**Computed substitution energy, distance to the site's neighbours, density of states near the Fermi level and change in volume per atom of point defects in crystals that contain barium**

Each row is one of 11 point defects in crystals that contain barium. The columns hold substitution energy, distance to the site's neighbours, density of states near the Fermi level and change in volume per atom. The values come from PBE calculations run in the unnamed plane-wave code.

```
crystal       crystal structure                      defect  substitution energy (eV)  mean distance to neighbours (Å)  DOS within 0.4 eV of the Fermi level (states/eV per atom)  change in volume (%)
Ba3Ti2TaO9                P-3m1  As-doped, cell of 30 atoms                      6.92                           2.3599                                                      0.166                  6.07
Ba2YCu3O8                P4/mmm  Cs-doped, cell of 28 atoms                      5.29                           2.8587                                                      0.602                  1.11
BaSrRu2O6                  Amm2  Cl-doped, cell of 30 atoms                      2.25                           2.2746                                                      0.569                  4.34
BaSrSi4                   P-3m1  Bi-doped, cell of 24 atoms                      0.74                           2.7722                                                      0.278                  3.94
Ba2ZrNbO6                P4/mmm   F-doped, cell of 40 atoms                      0.64                           2.2370                                                      0.237                  0.74
BaSr                  CsCl type   K-doped, cell of 32 atoms                      0.38                           4.2557                                                      1.497                  0.35
BaZnCuAs2                 I-4m2  Sr-doped, cell of 25 atoms                      0.24                           3.7040                                                      0.395                 −1.17
BaCaSb4                      Pm  Cd-doped, cell of 24 atoms                      0.16                           2.9476                                                      0.315                 −0.27
BaPd2As2                 I4/mmm  Sr-doped, cell of 25 atoms                     −0.02                           3.4941                                                      0.487                 −1.32
BaSrPd4As4                 C2/m  Si-doped, cell of 30 atoms                     −0.05                           2.4478                                                      0.466                 −0.67
Ba2Hg3Pd7O14               C2/m  Sn-doped, cell of 26 atoms                     −1.00                           2.0563                                                      0.216                  2.50
```

The substitution energy ranges from −1.00 eV for Sn-doped Ba2Hg3Pd7O14 to 6.92 eV for As-doped Ba3Ti2TaO9. Where the change in volume per atom is larger, the substitution energy is usually higher too. Compare Sn-doped Ba2Hg3Pd7O14 with Sr-doped BaZnCuAs2. The change in volume per atom of Sn-doped Ba2Hg3Pd7O14, 2.50 %, is larger than the −1.17 % of Sr-doped BaZnCuAs2. The substitution energy of Sn-doped Ba2Hg3Pd7O14, −1.00 eV, is lower than the 0.24 eV of Sr-doped BaZnCuAs2. This goes against the tendency. The 5 crystals that contain oxygen have a mean substitution energy of 2.82 eV. The others have a mean of 0.24 eV. Each defect energy assumes exchange of atoms with the pure elements. No charged defects are considered.